We calculated density and volume per atom for 18 crystals of two elements. The method was PBEsol, and the program was VASP 6.6.1. The mean atomic mass is not a result of the calculations. It follows from the formula.

| crystal | structure | density (g/cm³) | mean atomic mass (u) | volume per atom (Å³) |
|---|---|---|---|---|
| Mn2As | P4/nmm | 7.8 | 61.6 | 13.1 |
| Si5Sn3 | Cmm2 | 4.1 | 62.1 | 24.9 |
| Fe2P | antifluorite | 6.9 | 47.6 | 11.4 |
| GeO2 | R32 | 3.1 | 34.9 | 18.9 |
| TiZn2 | I4/mmm | 6.9 | 59.5 | 14.4 |
| Tl6Mo | Fm-3m | 12.1 | 188.9 | 25.9 |
| Na2O | rutile | 2.1 | 20.7 | 16.5 |
| AgS | I4_1/acd | 6.3 | 70.0 | 18.4 |
| Ge7Sn | Amm2 | 5.4 | 78.4 | 24.3 |
| Ge4Pb | I-4m2 | 6.3 | 99.5 | 26.1 |
| CoIr3 | Cu3Au type | 20.0 | 158.9 | 13.2 |
| PtO2 | P4_2/mnm | 11.5 | 75.7 | 10.9 |
| YIr2 | cubic Laves | 14.9 | 157.8 | 17.5 |
| TiCu | WC type | 6.7 | 55.7 | 13.8 |
| ZrAs | zinc blende | 5.1 | 83.1 | 26.9 |
| AlIn | WC type | 5.5 | 70.9 | 21.3 |
| LiMg2 | P6_3/mmc | 1.4 | 18.5 | 21.4 |
| Tl2S | P6_3/mmc | 9.4 | 146.9 | 25.9 |

The density ranges from 1.4 g/cm³ for LiMg2 to 20.0 g/cm³ for CoIr3. As a tendency, a higher mean atomic mass goes with a higher density. The tendency does not hold for ZrAs and Fe2P. ZrAs has a higher mean atomic mass (83.1 u vs. 47.6 u). Its density is nonetheless lower (5.1 g/cm³ vs. 6.9 g/cm³). ZrAs is less dense than Fe2P, although its atoms are heavier. Its atoms take up more room, with 26.9 Å³ per atom against 11.4 Å³. Density is mean atomic mass over volume per atom, so the larger volume accounts for the difference. Ge7Sn and TiZn2 are another exception. Ge7Sn has the higher mean atomic mass, at 78.4 u against 59.5 u. Yet its density is lower, at 5.4 g/cm³ against 6.9 g/cm³. Despite its heavier atoms, Ge7Sn has the lower density. Its volume per atom is 24.3 Å³, while that of TiZn2 is 14.4 Å³. The extra volume outweighs the extra mass.